For 12 crystals that contain oxygen, I calculated minimum direct gaps with HSE06 in VASP 6.6.1, and the table collects them. The crystal structures had been relaxed with r2SCAN before these calculations. The column for mean atomic mass doesn't depend on the calculations at all, only on the formula.

| crystal | structure | minimum direct gap (eV) | mean atomic mass (u) |
|---|---|---|---|
| LiAlO2 | R-3m | 8.5 | 16 |
| KBe2BO3F2 | R-3c | 8.2 | 17 |
| GeC3O8 | C2 | 6.5 | 20 |
| ZrSi2GeO8 | Cm | 6.1 | 29 |
| KAs4ClO6 | P6/mmm | 4.8 | 39 |
| LaAl2BiO6 | P4/mmm | 4.6 | 50 |
| TaNO | P2_1/c | 3.3 | 70 |
| CdTiO3 | I4/mcm | 3.3 | 42 |
| La2TiPbO6 | R-3 | 3.2 | 63 |
| Ti3GeO8 | Pmmm | 3.0 | 29 |
| Rb3LiO2 | Pn-3m | 2.3 | 49 |
| Sr3Cd2O5 | Immm | 1.5 | 57 |

Mostly, the crystals with a higher mean atomic mass show a smaller minimum direct gap. Compare LaAl2BiO6 with Ti3GeO8: LaAl2BiO6 has the higher mean atomic mass, 50 u against 29 u, while its minimum direct gap of 4.6 eV is larger than the 3.0 eV of Ti3GeO8. Of all entries, LiAlO2 shows the largest minimum direct gap, 8.5 eV, and Sr3Cd2O5 the smallest, 1.5 eV.